## Fermi velocity and Young's modulus of crystals of two elements

We use the unnamed code with PBE to calculate the Fermi velocity and Young's modulus of 10 crystals of two elements. The table shows the results.

| crystal | mean Fermi velocity (×10⁵ m/s) | Young's modulus (GPa) |
|---|---|---|
| TaAl3 (I4/mmm) | 3.458 | 246.71 |
| NbAs (WC type) | 3.110 | 244.98 |
| Ni3Pt (Cu3Au type) | 2.364 | 242.11 |
| AlIr (CsCl type) | 3.812 | 240.11 |
| FeCo3 (Cu3Au type) | 3.395 | 226.41 |
| NbW (CsCl type) | 7.758 | 210.42 |
| TaCo (CsCl type) | 3.156 | 205.17 |
| WN (wurtzite) | 3.866 | 198.43 |
| MgAg (CsCl type) | 12.781 | 71.93 |
| InAs (rock salt) | 8.012 | 66.56 |

Crystals with a higher Young's modulus tend to have a lower Fermi velocity. AlIr does not follow this trend. Its Young's modulus is higher than that of TaCo (240.11 GPa against 205.17 GPa), but its Fermi velocity is higher (3.812 ×10⁵ m/s against 3.156 ×10⁵ m/s). MgAg has the highest Fermi velocity in the table (12.781 ×10⁵ m/s), and Ni3Pt has the lowest Fermi velocity (2.364 ×10⁵ m/s).